We report the band gaps of 9 crystals that contain zirconium, calculated at the LDA level with Quantum ESPRESSO 7.5. Prior to these calculations, the geometries were relaxed using r2SCAN. The formula alone determines the mean atomic mass listed in the table.

| crystal | structure | mean atomic mass (u) | band gap (eV) |
|---|---|---|---|
| Zr2TeSe | Amm2 | 97.3 | 0.00 |
| ZrHfTa3NbC6 | Cm | 81.5 | 0.00 |
| Zr5HfN6 | P-6m2 | 59.9 | 0.00 |
| Zr3HfN4 | C2/m | 63.5 | 0.00 |
| CaZrO3 | Pnma | 35.9 | 2.26 |
| ZrSiO4 | P2_1 | 30.6 | 2.32 |
| SrZrAl2O6 | R32 | 32.9 | 3.49 |
| ZrO2 | P4_2/nmc | 41.1 | 3.96 |
| Sr2ZrSnO6 | Fm-3m | 48.1 | 4.05 |

A mean band gap of 3.22 eV is found for the 5 crystals that contain oxygen. The remaining crystals average 0.00 eV. A larger band gap mostly goes with a lower mean atomic mass, though not in every case. This does not hold for Sr2ZrSnO6 and ZrSiO4: Sr2ZrSnO6 has the larger band gap (4.05 eV against 2.32 eV), but its mean atomic mass is higher (48.1 u against 30.6 u).